# Calculated Young's modulus, density and elastic constant C12 of crystals of space group P-3m1 that contain silicon

The following Young's modulus, density and elastic constant C12 of 7 crystals of space group P-3m1 that contain silicon come from calculations I ran in UPET 0.3.1 with PET-MAD-S 1.6.

| crystal | Young's modulus (GPa) | density (g/cm³) | C12 (GPa) |
|---|---|---|---|
| SrAl2GaSi | 60 | 3.419 | 35.9 |
| SiSn | 67 | 4.519 | 35.3 |
| Si2Sn | 92 | 3.904 | 41.1 |
| SiGe | 123 | 3.904 | 49.8 |
| Si2Ge | 125 | 3.399 | 49.2 |
| Si2C | 183 | 2.878 | 37.7 |
| Nb4Si2CN | 271 | 6.837 | 141.8 |

I find the largest value of Young's modulus for Nb4Si2CN, 271 GPa, and the smallest for SrAl2GaSi, 60 GPa. Crystals with a higher elastic constant C12 mostly have a higher Young's modulus as well. SiGe goes against this. Its elastic constant C12 is higher than that of Si2C (49.8 GPa against 37.7 GPa), yet its Young's modulus is lower (123 GPa against 183 GPa).